Calculated values of Poisson's ratio and mean nearest-neighbour distance for crystals that contain rhenium

The following table gives the Poisson's ratio and mean nearest-neighbour distance for 8 crystals that contain rhenium. These values come from PET-OMat-S calculations carried out in UPET. The column of mean atomic mass is determined by the formula, not by the calculations.

\begin{tabular}{lrrr}
\hline
crystal & mean atomic mass (u) & Poisson's ratio & mean nearest-neighbour distance (Å) \\
\hline
ScRe2SiC (Cmcm) & 91.5 & 0.3718 & 2.179 \\
Mn2ReSi (Heusler) & 81.0 & 0.3576 & 2.492 \\
Re5Mo3 (P4/mmm) & 152.4 & 0.3575 & 2.696 \\
Ta2Re3 (R-3m) & 184.1 & 0.2992 & 2.742 \\
BaSrMgReO6 (F-43m) & 53.1 & 0.2728 & 2.142 \\
PdReS4 (Imma) & 70.1 & 0.2658 & 2.387 \\
ReW2O9 (Cmmm) & 58.2 & 0.2541 & 1.912 \\
CrReO4 (P-43m) & 50.4 & 0.2421 & 1.837 \\
\hline
\end{tabular}

- Of the crystals in the table, Ta2Re3 has the largest mean nearest-neighbour distance (2.742 Å) and CrReO4 the smallest mean nearest-neighbour distance (1.837 Å).
- The mean nearest-neighbour distance mostly increases together with the mean atomic mass.
- Compared with Mn2ReSi, ScRe2SiC has a higher mean atomic mass (91.5 u against 81.0 u) but a smaller mean nearest-neighbour distance (2.179 Å against 2.492 Å), contrary to the trend.